### Ionisation energy, band gap, layer spacing and mean nearest-neighbour distance in a set of sheets that contain germanium

For 13 sheets that contain germanium, I computed the ionisation energy, band gap, layer spacing and mean nearest-neighbour distance with VASP at the r2SCAN+rVV10 level, and the results are collected in the following table.

| crystal | form | ionisation energy (eV) | band gap (eV) | layer spacing (Å) | mean nearest-neighbour distance (Å) |
|---|---|---|---|---|---|
| Sc2Ge2Se5 | 2 layers | 5.9 | 1.01 | 15.926 | 2.71 |
| GeI2 | 2 layers | 6.0 | 2.33 | 6.940 | 3.00 |
| GeS | 4 layers | 5.0 | 1.42 | 5.282 | 2.42 |
| GeSn2Se6 | 2 layers | 6.2 | 0.68 | 6.257 | 2.61 |
| Ge2Bi2Se5 | 2 layers | 5.5 | 0.69 | 16.339 | 2.83 |
| GeSnSb4Te8 | 2 layers | 4.7 | 0.48 | 13.911 | 3.00 |
| GeSnS3 | 2 layers | 5.7 | 1.88 | 7.102 | 2.29 |
| Ge2Sb2Se5 | 2 layers | 5.0 | 0.43 | 16.187 | 2.79 |
| Ge2Sb2S5 | 2 layers | 5.4 | 0.62 | 15.552 | 2.67 |
| Ge4TeSe3 | 2 layers | 4.8 | 1.20 | 5.507 | 2.56 |
| Ge2TeSe | 2 layers | 4.4 | 0.97 | 6.058 | 2.63 |
| GeO | 5 layers | 5.0 | 1.17 | 4.310 | 2.05 |
| GeSe | 3 layers | 4.9 | 1.30 | 5.492 | 2.55 |

Crystals with a larger layer spacing mostly have a larger mean nearest-neighbour distance as well. The tendency does not hold for Sc2Ge2Se5 and GeI2. The layer spacing is 15.926 Å for Sc2Ge2Se5 and 6.940 Å for GeI2, so it is larger for Sc2Ge2Se5, whereas the mean nearest-neighbour distance of Sc2Ge2Se5 (2.71 Å) is smaller than that of GeI2 (3.00 Å). Ge2Bi2Se5 has the largest layer spacing in the table, at 16.339 Å, while GeO has the smallest, at 4.310 Å.